Calculated values of effective electron mass, volume per atom and effective hole mass are given below for 14 crystals that contain chlorine. All calculations were performed with SCAN in VASP.

| crystal | electron mass (mₑ) | volume per atom (Å³) | hole mass (mₑ) |
|---|---|---|---|
| CsClO3 (R3m) | 1.4 | 19.0 | 3.08 |
| RbZn2BCl2O3 (R32) | 0.5 | 21.5 | 1.97 |
| MgCl2 (rutile) | 0.4 | 21.5 | 1.46 |
| Na4Br3Cl (Pm-3m) | 0.3 | 24.6 | 1.06 |
| AlAuAsCl (R3m) | 0.3 | 24.7 | 0.37 |
| KAgCl2 (P-3m1) | 0.4 | 25.2 | 1.58 |
| CaCl2 (rutile) | 0.9 | 28.1 | 2.07 |
| LaTeCl (P4/nmm) | 0.4 | 28.7 | 0.47 |
| Ca3SbCl3 (Pm-3m) | 0.5 | 29.9 | 0.39 |
| Cs2PtCl6 (Fm-3m) | 0.9 | 29.9 | 3.53 |
| Rb2AgBiCl6 (Fm-3m) | 0.4 | 30.6 | 0.40 |
| Cs2AgBiCl6 (Fm-3m) | 0.4 | 31.2 | 0.42 |
| CsInCl3 (Fm-3m) | 0.3 | 33.1 | 0.71 |
| CsPbCl3 (cubic perovskite) | 0.3 | 35.8 | 0.20 |

The effective hole mass ranges from 0.20 mₑ for CsPbCl3 to 3.53 mₑ for Cs2PtCl6. In general, the effective hole mass is larger where the effective electron mass is larger. Not all crystals follow this pattern. For Ca3SbCl3, the effective electron mass is 0.5 mₑ and thus larger than the 0.3 mₑ of Na4Br3Cl, while the effective hole mass of Ca3SbCl3 (0.39 mₑ) is smaller than that of Na4Br3Cl (1.06 mₑ).